Crystals that contain zirconium: mean nearest-neighbour distance and density

The table below lists the mean nearest-neighbour distance and density of 9 crystals that contain zirconium, all calculated with PET-OMat-S in UPET.

| crystal | structure | mean nearest-neighbour distance (Å) | density (g/cm³) |
|---|---|---|---|
| Zr3Zn2Ag3 | Pmm2 | 2.902 | 7.9 |
| Zr2MoN3 | P-3m1 | 2.238 | 7.8 |
| SrZrO3 | P6_3/mmc | 2.193 | 5.0 |
| Zr3MoN4 | Cmmm | 2.257 | 7.6 |
| MgZrO3 | R3c | 2.052 | 4.6 |
| Zr3Al3C5 | P6_3/mmc | 2.149 | 5.1 |
| ZrTiSiGe | Pmmm | 2.700 | 5.8 |
| ZrTi2N3 | P-3m1 | 2.170 | 6.1 |
| ZrZnCuAgSe4 | I-4 | 2.490 | 5.3 |

The density ranges from 4.6 g/cm³ for MgZrO3 up to 7.9 g/cm³ for Zr3Zn2Ag3. Density and mean nearest-neighbour distance broadly move in the same direction in this set: a higher density tends to come with a larger mean nearest-neighbour distance. Zr2MoN3 and ZrTiSiGe go against the trend. The density is higher for Zr2MoN3 (7.8 g/cm³ versus 5.8 g/cm³), but the mean nearest-neighbour distance of Zr2MoN3 (2.238 Å) is smaller than that of ZrTiSiGe (2.700 Å). ZrTi2N3 and ZrZnCuAgSe4 are also an exception. The density of ZrTi2N3 (6.1 g/cm³) is higher than that of ZrZnCuAgSe4 (5.3 g/cm³), and still the mean nearest-neighbour distance of ZrTi2N3 (2.170 Å) is smaller than the 2.490 Å of ZrZnCuAgSe4. The 3 crystals that contain nitrogen have a mean density of 7.2 g/cm³, and the rest have a mean of 5.6 g/cm³.